Crystals of space group Pna2_1 that contain nitrogen: lattice parameter b, volume per atom and formation energy

The table lists the lattice parameter b, volume per atom and formation energy of 7 crystals of space group Pna2_1 that contain nitrogen, calculated with PET-MAD-S 1.6 in UPET.

| crystal | b (Å) | volume per atom (Å³) | formation energy (eV/atom) |
|---|---|---|---|
| ZnSiN2 | 6.26 | 10.28 | -1.0019 |
| ZnGeN2 | 6.42 | 11.35 | -0.3764 |
| BeSiN2 | 5.73 | 8.31 | -1.4251 |
| InAlN2 | 6.65 | 12.71 | -0.8737 |
| MgSiN2 | 6.45 | 10.61 | -1.3895 |
| MgGeN2 | 6.59 | 11.76 | -0.7691 |
| ScInN2 | 7.10 | 14.99 | -1.0215 |

Where the lattice parameter b is larger, the volume per atom is mostly larger too. For MgSiN2 and ZnGeN2 the order is different: MgSiN2 has the larger lattice parameter b (6.45 Å versus 6.42 Å), while its volume per atom (10.61 Å³) is smaller than that of ZnGeN2 (11.35 Å³). Averaged over the 3 crystals that contain silicon, the lattice parameter b is 6.15 Å. The remaining crystals average 6.69 Å.